Computed surface energy and mean nearest-neighbour distance for films that contain indium

Using UPET at the PET-OMAD-S level, I obtained the surface energy and mean nearest-neighbour distance of 13 films that contain indium, as listed below.

```
crystal,crystal structure,film,surface energy (J/m²),mean nearest-neighbour distance (Å)
In2BAs3(100),Imm2,9.8 Å,0.39,2.25
GaInSbAs(010),Pmm2,19.8 Å,0.48,2.60
AlGaInN3(100),C2/m,22.5 Å,2.05,2.06
In4Te3(10-11),R-3m,7.4 Å,0.38,2.96
GaInSbP(11-20),R3m,6.4 Å,0.41,2.49
YSc2InN4(100),I4/mmm,11.6 Å,1.02,2.24
In2SbP(11-20),R3m,8.8 Å,0.44,2.61
AlInP2(11-20),R3m,9.9 Å,0.79,2.41
Ga2InN3(100),Cmc2_1,14.9 Å,1.71,1.95
In3As2P(010),Imm2,19.0 Å,0.53,2.57
KGa2In2(100),I4/mmm,9.2 Å,0.49,2.84
InCd3(010),Immm,11.1 Å,0.36,2.94
InI(001),Cmcm,7.0 Å,0.19,3.20
```

Among these crystals, the surface energy of AlGaInN3(100) is highest, at 2.05 J/m², while that of InI(001) is lowest, at 0.19 J/m². The surface energy and the mean nearest-neighbour distance tend to move in opposite directions: where the surface energy is higher, the mean nearest-neighbour distance is mostly smaller. The tendency does not hold for KGa2In2(100) and In2BAs3(100): although the surface energy of KGa2In2(100) (0.49 J/m²) is higher than that of In2BAs3(100) (0.39 J/m²), the mean nearest-neighbour distance of KGa2In2(100) (2.84 Å) is larger than that of In2BAs3(100) (2.25 Å). The same happens for GaInSbAs(010) and GaInSbP(11-20). Of the two, GaInSbAs(010) has the higher surface energy (0.48 J/m², compared with 0.41 J/m² for GaInSbP(11-20)), and still its mean nearest-neighbour distance, 2.60 Å, is larger than the 2.49 Å I get for GaInSbP(11-20). Averaged over the 3 crystals that contain nitrogen, the surface energy is 1.59 J/m². The remaining crystals average 0.45 J/m².